# Point defects in crystals that contain silicon, calculated change in volume per atom and distance to the site's neighbours

The table lists change in volume per atom and distance to the site's neighbours for 10 point defects in crystals that contain silicon, calculated with MACE-MPA-0 in MACE.

| crystal | crystal structure | defect | change in volume (%) | mean distance to neighbours (Å) |
|---|---|---|---|---|
| HfSi2SnO8 | I-4m2 | B-doped, cell of 36 atoms | -1.95 | 1.518 |
| SiGeO4 | I4_1md | Al-doped, cell of 36 atoms | -0.88 | 1.894 |
| Si3SnO8 | Pmmm | Al-doped, cell of 36 atoms | 0.48 | 1.905 |
| Si3C | P3m1 | Al-doped, cell of 32 atoms | 7.99 | 2.393 |
| Si5Ge2 | R-3m | 8.33% Ga | 0.20 | 2.417 |
| Si5Ge3 | Cm | Ga-doped, cell of 32 atoms | 0.57 | 2.425 |
| Si7Ge5 | P3m1 | 5% Al | 0.17 | 2.456 |
| Ti2MoSi2 | P4/mbm | Cr-doped, cell of 30 atoms | -0.08 | 2.525 |
| HfTi3Si8 | C222 | Zr-doped, cell of 24 atoms | 1.82 | 2.783 |
| HfTiSiGe | Pmmm | 25% Ga | -0.29 | 2.867 |

The distance to the site's neighbours does not follow the change in volume per atom in any clear way. The change in volume per atom is largest for Al-doped Si3C, at 7.99 %, and smallest for B-doped HfSi2SnO8, at -1.95 %.